## Ionisation energy and band gap of films that contain oxygen, calculated values

Using GPAW 26.7.0 at the HSE06@PBE level, I obtained the ionisation energy and band gap of 10 films that contain oxygen, as listed below. I did not relax the structures again, as this had been done beforehand with PBE.

```
crystal        crystal structure    film  ionisation energy (eV)  band gap (eV)
LaYO3(11-20)                P3m1   5.7 Å                   5.015            3.8
ZrHfO4(001)                 P2_1  10.6 Å                   5.471            4.1
Li2O(311)           antifluorite  12.6 Å                   5.504            4.1
HfO2(001)                 rutile  11.3 Å                   6.727            5.1
Al2O3(0001)                 R-3c   8.8 Å                   7.889            6.3
PbCO3(010)                  Pnma   7.9 Å                   8.115            5.3
AlGaO3(11-20)                R-3   7.4 Å                   8.389            3.9
YNbO4(001)                  P2/c   5.3 Å                   8.492            6.0
ZrO2(100)               P4_2/mnm   4.9 Å                   8.806            6.0
CO2(100)                P4_12_12   6.1 Å                  10.781            7.2
```

In most cases, the crystal with the higher ionisation energy also has the larger band gap. I note an exception in AlGaO3(11-20) and HfO2(001): AlGaO3(11-20) has the higher ionisation energy (8.389 eV, against 6.727 eV for HfO2(001)), while its band gap of 3.9 eV is smaller than the 5.1 eV of HfO2(001). I find the largest band gap for CO2(100) (7.2 eV) and the smallest for LaYO3(11-20) (3.8 eV).